Calculated formation energy and volume per atom for crystals that contain cadmium

This brief covers 15 crystals that contain cadmium. For each, it gives formation energy and volume per atom. The values come from PET-MAD-S 1.6+D3(BJ) calculations run in UPET.

| crystal | structure | formation energy (eV/atom) | volume per atom (Å³) |
|---|---|---|---|
| ZnCd2Te3 | Imm2 | -0.5464 | 32.168 |
| Cd4Te3Se | R3m | -0.5801 | 32.951 |
| Cd4Te3Se | P6_3mc | -0.5844 | 32.955 |
| Cd3HgSeS3 | Pm | -0.6770 | 25.992 |
| In2CdSe4 | I-4 | -0.7268 | 28.537 |
| Zn2Cd2TeSe2S | P31m | -0.7324 | 25.761 |
| Cd4HgS5 | Imm2 | -0.7356 | 25.139 |
| Cd2SeS | Pmn2_1 | -0.7944 | 26.581 |
| ZnCd3S4 | P-43m | -0.8994 | 23.394 |
| CdBr2 | fluorite | -0.9288 | 27.193 |
| Zn3Cd2S5 | R3m | -0.9463 | 21.445 |
| Zn2CdS3 | I-4m2 | -0.9782 | 21.026 |
| CdHgCl4 | C2/m | -1.1153 | 25.237 |
| Mg3Cd3TeS5 | P31m | -1.1989 | 25.044 |
| Cd3Br2Cl4 | P-1 | -1.3604 | 26.226 |

Sorting by volume per atom roughly sorts by formation energy too. The crystals with a larger volume per atom mostly show a higher formation energy. Compare Cd3Br2Cl4 with ZnCd3S4. The volume per atom of Cd3Br2Cl4 is larger, at 26.226 Å³ against 23.394 Å³. The formation energy of Cd3Br2Cl4 is lower, at -1.3604 eV/atom against -0.8994 eV/atom. This breaks the trend. Of the crystals listed, 8 contain sulfur. On average, their volume per atom is 24.298 Å³. For the others it is 29.324 Å³.